We calculated the electron affinity, band gap and ionisation energy of 13 films that contain oxygen with PBE as implemented in GPAW, and the values are collected in the table. These calculations were performed on structures previously relaxed with LDA.

| crystal | crystal structure | film | electron affinity (eV) | band gap (eV) | ionisation energy (eV) |
|---|---|---|---|---|---|
| LiNbO3(0001) | – | 9 Å, Li at the surface | 2.57 | 4.077 | 6.649 |
| Bi2TeO2(100) | I4/mmm | 3.9 Å | 3.61 | 0.883 | 4.491 |
| ZrTiO4(100) | I-4m2 | 7.7 Å | 3.62 | 3.087 | 6.711 |
| TiO2(001) | P4_2/mnm | 8.8 Å | 3.83 | 2.446 | 6.271 |
| Mg2ZnCdO4(11-20) | P3m1 | 8.2 Å | 3.92 | 1.647 | 5.572 |
| SiO2(001) | P4_12_12 | 8.5 Å | 4.02 | 3.858 | 7.882 |
| Ga2O3(100) | C2/m | 17.7 Å | 4.45 | 2.488 | 6.940 |
| Ta2O5(010) | Cmmm | 19.4 Å | 4.57 | 0.984 | 5.551 |
| TiSnO4(100) | I-4m2 | 3.8 Å | 4.66 | 2.974 | 7.629 |
| AlGaO3(11-20) | R3c | 9.7 Å | 4.69 | 2.369 | 7.063 |
| GeO2(0001) | P3_121 | 11.2 Å | 4.99 | 3.244 | 8.230 |
| CdO(110) | zinc blende | 14.2 Å | 5.35 | 0.304 | 5.658 |
| ZnSnO3(001) | C2/m | 11.6 Å | 6.00 | 1.706 | 7.705 |

When the crystals were compared pairwise, the one with the higher ionisation energy usually also had the larger band gap. Compared with LiNbO3(0001), ZnSnO3(001) had a higher ionisation energy (7.705 eV against 6.649 eV) but a smaller band gap (1.706 eV against 4.077 eV), contrary to the trend. The band gap ranged from 0.304 eV for CdO(110) to 4.077 eV for LiNbO3(0001).